Calculated values of change in volume per atom, distance to the site's neighbours and substitution energy for zinc-doped crystals that contain aluminium

The table lists 12 zinc-doped crystals that contain aluminium together with their change in volume per atom, distance to the site's neighbours and substitution energy, calculated with PBEsol in VASP.

| crystal | crystal structure | defect | change in volume (%) | mean distance to neighbours (Å) | substitution energy (eV) |
|---|---|---|---|---|---|
| BaAl4 | I4/mmm | Zn-doped, cell of 25 atoms | -0.913 | 2.620 | -0.17 |
| Ti3Al | P6_3/mmc | Zn-doped, cell of 24 atoms | -0.447 | 2.824 | 0.76 |
| AlGa2InS6 | R3 | Zn-doped, cell of 30 atoms | 0.082 | 2.537 | 1.08 |
| Hf4Al3 | P6/mmm | Zn-doped, cell of 28 atoms | -0.556 | 2.894 | 0.28 |
| SrAl4 | I4/mmm | Zn-doped, cell of 25 atoms | -0.802 | 2.609 | -0.13 |
| Al5Mo | P6_322 | Zn-doped, cell of 36 atoms | -0.272 | 2.764 | 0.31 |
| Al6As5P | Cm | Zn-doped, cell of 36 atoms | -0.199 | 2.426 | 1.30 |
| ScAlGaN3 | I4mm | Zn-doped, −2% biaxial strain in the (001) plane, cell of 30 atoms | 1.355 | 2.210 | 3.74 |
| AlCuTe2 | R-3m | Zn-doped, cell of 28 atoms | 1.153 | 2.827 | -0.46 |
| Al4NiPt3 | R3 | Zn-doped, cell of 32 atoms | 1.177 | 2.687 | 0.85 |
| AlGaSbAs | R3m | Zn-doped, cell of 28 atoms | -0.675 | 2.518 | 0.47 |
| Al4InAs2P3 | Imm2 | Zn-doped, cell of 30 atoms | -0.283 | 2.379 | 1.39 |

The distance to the site's neighbours and the substitution energy tend to move in opposite directions across the table. A counterexample is provided by Zn-doped Ti3Al and Zn-doped SrAl4. The distance to the site's neighbours is 2.824 Å for Zn-doped Ti3Al and 2.609 Å for Zn-doped SrAl4, so that of Zn-doped Ti3Al is larger. The substitution energy is 0.76 eV for Zn-doped Ti3Al and -0.13 eV for Zn-doped SrAl4, so that of Zn-doped Ti3Al is higher.